Point defects in crystals that contain sulfur: maximum atomic spin moment and maximum gap near the Fermi level

The table lists the maximum atomic spin moment and maximum gap near the Fermi level of 9 point defects in crystals that contain sulfur. All values were calculated with HSE06 in VASP 6.6.1. The crystal structures were relaxed beforehand with rev-vdW-DF2.

```
crystal   crystal structure                                                                defect  max. spin moment of an atom (μB)  max. gap near the Fermi level (eV)
WMoTe3S                P3m1  Cl-doped, +2.4% biaxial strain in the (0001) plane, cell of 24 atoms                             1.032                                 0.3
PbS                  P6_3mc                                            Sb-doped, cell of 36 atoms                             0.032                                 0.3
Ge4Se3S                  Pm                                                              12.5% Al                             0.178                                 0.3
GeSnS4                P-3m1                                             P-doped, cell of 24 atoms                             0.280                                 0.5
W2SeS3                 P3m1                       W-on-S antisite (site 1 of 3), cell of 24 atoms                             1.817                                 0.6
In2SeS                P-6m2                                                               12.5% P                             0.203                                 0.6
WMoSe2S2              P-6m2                                   Mo-on-Se antisite, cell of 24 atoms                             2.048                                 0.8
MoSeS                P6_3mc                                    Mo-on-S antisite, cell of 24 atoms                             2.120                                 0.8
MoS2               P6_3/mmc                                    Mo-on-S antisite, cell of 24 atoms                             2.128                                 1.1
```

The maximum gap near the Fermi level mostly goes up with the maximum atomic spin moment. Compare Cl-doped WMoTe3S and In2SeS with 12.5% P. The maximum atomic spin moment is 1.032 μB for Cl-doped WMoTe3S and 0.203 μB for In2SeS with 12.5% P, so Cl-doped WMoTe3S has the larger maximum atomic spin moment. Still, its maximum gap near the Fermi level of 0.3 eV is smaller than the 0.6 eV of In2SeS with 12.5% P.